### Table of density and band gap for crystals of space group P1 that contain sulfur

Listed here are density and band gap for 6 crystals of space group P1 that contain sulfur. They were obtained from calculations with VASP 6.6.1 at the PBE level. Volumes from PBE tend to be slightly larger than measured ones, so the densities are slightly too low.

| crystal | density (g/cm³) | band gap (eV) |
|---|---|---|
| ZrS | 5.395 | 0.00 |
| BeCdS4 | 3.608 | 1.21 |
| Na2S | 1.816 | 2.21 |
| Li2S | 1.626 | 3.20 |
| Mg3S2 | 2.284 | 0.00 |
| MgCd2S3 | 3.809 | 1.52 |

A higher density mostly goes with a smaller band gap in this set. The tendency does not hold for MgCd2S3 compared with Mg3S2. With a higher density (3.809 g/cm³, against 2.284 g/cm³ for Mg3S2), MgCd2S3 has a larger band gap, 1.52 eV against 0.00 eV.